### Crystals that contain zinc: band gaps

I ran PBE+U calculations in VASP for 9 crystals that contain zinc, and the table gives the resulting band gaps. These values refer to structures relaxed beforehand with PBEsol. Unlike the other columns, the mean atomic mass is taken from the formula rather than from any calculation.

```
crystal     structure  mean atomic mass (u)  band gap (eV)
ZnCdTe2          P3m1                108.25          0.991
ZnCoPb2Se4     P4/mmm                106.82          0.000
Zn5Hg2TeS6        R3m                 74.86          0.000
Zn2SeS         Pmn2_1                 60.45          1.928
ZnSnO3            R-3                 46.42          1.899
ScZnInO4          R3m                 41.31          2.232
ZnGeO3            R-3                 37.20          2.812
KLuZnH6          P3m1                 31.72          1.101
ZnSiO3            R-3                 28.29          4.321
```

There is a general tendency for the mean atomic mass to be lower in crystals whose band gap is larger, with some departures. This does not hold for Zn2SeS and KLuZnH6. Although the band gap of Zn2SeS is larger (1.928 eV compared with 1.101 eV), its mean atomic mass is higher (60.45 u compared with 31.72 u).